The table lists ionisation energy, electron affinity and minimum direct gap for 9 films with (100) faces. All values were calculated with r2SCAN in VASP 6.6.1. The calculations use structures relaxed beforehand with PBEsol.

| crystal | crystal structure | film | ionisation energy (eV) | electron affinity (eV) | minimum direct gap (eV) |
|---|---|---|---|---|---|
| ZrGeO4(100) | I-4m2 | 7.6 Å | 6.9 | 3.59 | 3.63 |
| TeSe5(100) | C2 | 21.1 Å | 5.7 | 5.06 | 0.72 |
| TiO2(100) | P4_2/mnm | 4.6 Å | 8.4 | 4.73 | 3.66 |
| MgZnHg3Te5(100) | Imm2 | 9.1 Å | 5.3 | 3.98 | 1.32 |
| Pb3Te2S(100) | I4/mmm | 4.5 Å | 4.9 | 3.53 | 1.40 |
| Hf3Se2O4(100) | – | 8 Å, Se at the surface | 6.0 | 4.81 | 1.15 |
| SnO2(100) | – | 11 Å, O at the surface | 7.6 | 6.42 | 1.59 |
| Sc3AlN4(100) | I4/mmm | 4.4 Å | 3.6 | 2.25 | 1.32 |
| GaInAs2(100) | – | 12 Å, As at the surface | 5.2 | 3.93 | 1.30 |

Ionisation energy and electron affinity tend to rise together. Where the ionisation energy is higher, the electron affinity is mostly larger. ZrGeO4(100) goes against this: its ionisation energy is higher than that of TeSe5(100) (6.9 eV against 5.7 eV), yet its electron affinity is smaller (3.59 eV against 5.06 eV). Ionisation energy ranges from 3.6 eV for Sc3AlN4(100) to 8.4 eV for TiO2(100).